Using MACE-MPA-0+D3(BJ) as implemented in MACE, we computed the Poisson's ratio, transverse speed of sound and Young's modulus of 8 crystals that contain selenium, and the table shows them side by side. No calculation is behind the mean atomic mass. The formula of each crystal determines it.

| crystal | Poisson's ratio | transverse speed of sound (km/s) | Young's modulus (GPa) | mean atomic mass (u) |
|---|---|---|---|---|
| MnCdSe2 (Cm) | 0.39 | 1.5 | 29.39 | 81 |
| ZnSe (zinc blende) | 0.32 | 2.3 | 70.26 | 72 |
| ScAl2InSe6 (Cm) | 0.32 | 2.1 | 56.39 | 69 |
| Be3Cd3Se5S (P3m1) | 0.42 | 1.4 | 29.95 | 66 |
| Hg7Te5Se2 (Cm) | 0.36 | 1.3 | 32.90 | 157 |
| Ba4TeSe3 (Pm-3m) | 0.25 | 2.2 | 59.03 | 114 |
| Mg4HfTiSe8 (P222_1) | 0.37 | 1.8 | 44.49 | 68 |
| LiGa2AgSe4 (I-4) | 0.35 | 1.8 | 41.24 | 71 |

A higher Young's modulus generally goes with a lower Poisson's ratio here, although individual crystals may not follow it. The rule does not hold for every pair. ZnSe has a higher Young's modulus than Ba4TeSe3 (70.26 GPa against 59.03 GPa), yet a higher Poisson's ratio (0.32 against 0.25).